Table of densities of states near the Fermi level: crystals of space group R-3m

We ran r2SCAN+rVV10 calculations in VASP 6.6.1 for 12 crystals of space group R-3m, and the table shows the resulting densities of states near the Fermi level. Structure relaxation was done in an earlier step, using PBEsol. Mean atomic masses are taken from the formulas and are not part of the calculated output.

```
crystal    DOS within 0.2 eV of the Fermi level (states/eV per atom)  mean atomic mass (u)
SnBi3                                                          0.485                 186.4
AlCu                                                           0.294                  45.3
NaPrS2                                                         2.063                  57.0
Rh4SiAs                                                        0.465                  85.8
Pb2SO                                                          0.012                 115.6
Rh4SbAs                                                        0.371                 101.4
Zr4C3N                                                         0.154                  51.9
LiMg                                                           0.371                  15.6
Zr2Hf2C3N                                                      0.138                  73.7
LiTiO2                                                         0.525                  21.7
Zr4WC5                                                         0.207                  60.9
Zr5C2N3                                                        0.234                  52.2
```

The density of states near the Fermi level does not follow the mean atomic mass in any obvious pattern within this set. The highest density of states near the Fermi level in this set belongs to NaPrS2 (2.063 states/eV per atom). The lowest belongs to Pb2SO (0.012 states/eV per atom).